We calculated the density and Young's modulus for 16 crystals of three elements with PET-OMat-S+D3(BJ) in UPET 0.3.1. The results are given in the table. The mean atomic mass in the table was not a result of the calculations but followed directly from the formula.

| crystal | density (g/cm³) | Young's modulus (GPa) | mean atomic mass (u) |
|---|---|---|---|
| Sc3In2N5 (C2/m) | 6.104 | 295.64 | 43 |
| FeSeS (P2_12_12) | 6.292 | 265.70 | 56 |
| WMo2Se6 (Cm) | 7.922 | 87.13 | 94 |
| WMoTe4 (P-6m2) | 8.990 | 84.50 | 132 |
| MoTeSe (Pnma) | 7.492 | 79.69 | 101 |
| HfPtS4 (C2/m) | 6.929 | 69.00 | 84 |
| Al5Sb3Te3 (Pmm2) | 4.410 | 55.08 | 80 |
| Sn2Se3S (P2_1/m) | 5.587 | 48.75 | 84 |
| Sn3SeS5 (P3m1) | 4.737 | 48.17 | 66 |
| ZnSnS3 (R-3) | 4.440 | 46.69 | 56 |
| Ba3SrS6 (Imm2) | 4.199 | 45.74 | 69 |
| GaIn7S8 (Cm) | 4.619 | 43.40 | 71 |
| In4Te3S3 (Cm) | 5.734 | 31.55 | 94 |
| CsMgSb (P4/nmm) | 4.383 | 30.63 | 93 |
| AlAgCl4 (C2/m) | 3.411 | 21.35 | 46 |
| CaCdBr4 (C2/m) | 4.270 | 21.27 | 79 |

The Young's modulus was highest for Sc3In2N5 and lowest for CaCdBr4, with values of 295.64 GPa and 21.27 GPa. Crystals with a higher density mostly had a higher Young's modulus as well, though the tendency was not strict. Comparing In4Te3S3 with Al5Sb3Te3 gave a counterexample. The density of In4Te3S3, 5.734 g/cm³, was higher than that of Al5Sb3Te3, 4.410 g/cm³, whereas its Young's modulus, 31.55 GPa, was lower than the 55.08 GPa found for Al5Sb3Te3.